### Crystals of two elements: minimum direct gap and electronic permittivity

Below are the minimum direct gap and electronic permittivity of 8 crystals of two elements. They were calculated with PBE+D2. The program was Quantum ESPRESSO. Before these calculations, the structures were relaxed with another method. That method was PBEsol. Unlike the other columns, the mean atomic mass does not come from the calculations. It is read off the formula.

\begin{tabular}{lrrrr}
\hline
crystal & structure & mean atomic mass (u) & minimum direct gap (eV) & electronic relative permittivity \\
\hline
ZnTe & zinc blende & 96.5 & 1.3 & 8.90 \\
AlAs & wurtzite & 51.0 & 1.8 & 9.37 \\
ZnS & zinc blende & 48.7 & 2.2 & 5.97 \\
AlP & wurtzite & 29.0 & 2.4 & 8.19 \\
AlN & wurtzite & 20.5 & 4.2 & 4.52 \\
SiO2 & rutile & 20.0 & 5.4 & 3.45 \\
LiCl & rock salt & 21.2 & 6.6 & 3.02 \\
CaF2 & fluorite & 26.0 & 7.7 & 2.28 \\
\hline
\end{tabular}

No crystal in the table has an electronic permittivity above that of AlAs, which is 9.37. None has an electronic permittivity below that of CaF2, which is 2.28. Crystals with a higher electronic permittivity mostly have a smaller minimum direct gap. AlAs and ZnTe form an exception. AlAs has the higher electronic permittivity of the two, with 9.37 against 8.90. Its minimum direct gap, however, is larger, with 1.8 eV against 1.3 eV. Of the crystals in the table, 3 contain aluminium. For these, the electronic permittivity averages 7.36. For the rest, it averages 4.72. Going down the group in AlN 4.52, AlP 8.19, AlAs 9.37, the electronic permittivity increases step by step.